We calculate the refractive index at 589 nm, onset of strong absorption and density of 9 crystals that contain tin. We use r2SCAN+rVV10 and run the calculations in VASP. The table below shows the results.

| crystal | refractive index at 589 nm | onset of absorption above 10 per μm (eV) | density (g/cm³) |
|---|---|---|---|
| SnS (Cmcm) | 5.117 | 1.445 | 5.23 |
| SnSe (Pnma) | 4.826 | 1.563 | 6.04 |
| Mg2ZnSn3O6 (Pm) | 2.981 | 2.144 | 5.07 |
| SnS2 (P6_3mc) | 3.072 | 2.708 | 4.40 |
| SnPb5O8 (P-1) | 2.536 | 3.043 | 8.60 |
| Sn2O3 (R-3) | 2.286 | 3.194 | 5.66 |
| GeSn3O6 (R3) | 2.232 | 3.322 | 5.45 |
| GeSnO3 (R-3) | 2.199 | 3.392 | 5.23 |
| Ge3SnO6 (R3) | 2.163 | 3.675 | 5.08 |

At the top of the onset of strong absorption scale stands Ge3SnO6, with 3.675 eV. At the bottom stands SnS, with 1.445 eV. Crystals with a higher refractive index at 589 nm mostly have a lower onset of strong absorption. An exception is SnS2 against Mg2ZnSn3O6: SnS2 has the higher refractive index at 589 nm of the two (3.072 against 2.981), yet its onset of strong absorption of 2.708 eV is higher than that of Mg2ZnSn3O6 (2.144 eV). The 6 crystals that contain oxygen have a mean onset of strong absorption of 3.128 eV. The others have a mean of 1.905 eV.